The band gap and effective hole mass given here for 8 crystals that contain indium were obtained by calculation, using LDA as implemented in Quantum ESPRESSO 7.5. The crystal structures had been relaxed with PBEsol before these calculations were made. The mean atomic mass in the table is not a result of the calculations. It follows directly from the chemical formula.

| crystal | band gap (eV) | hole mass (mₑ) | mean atomic mass (u) |
|---|---|---|---|
| YInN2 (P-4m2) | 0.52 | 0.99 | 57.94 |
| AlIn2N3 (R3) | 0.63 | 0.31 | 49.77 |
| Zn2AlInP2S2 (R3m) | 0.81 | 0.28 | 49.83 |
| Al5InAs6 (P3m1) | 0.88 | 0.22 | 58.27 |
| Al2Ga3InN6 (P3m1) | 0.90 | 0.58 | 38.50 |
| Y3Al2InN6 (P3m1) | 1.23 | 0.49 | 43.30 |
| AlInGeSnO6 (R3) | 1.33 | 1.53 | 42.91 |
| Al2GaInO6 (R3) | 3.18 | 1.80 | 33.45 |

Looking at the mean atomic mass and the effective hole mass side by side, one tends to fall as the other rises. Not every pair follows the trend. YInN2, whose mean atomic mass is higher than that of AlIn2N3 (57.94 u versus 49.77 u), has an effective hole mass of 0.99 mₑ, which is larger than the 0.31 mₑ found for AlIn2N3. With a mean atomic mass of 57.94 u for YInN2 and 58.27 u for Al5InAs6, the two are close in this respect. Their effective hole mass, however, differs clearly, at 0.99 mₑ against 0.22 mₑ. Measured band gaps are usually larger than those calculated with LDA.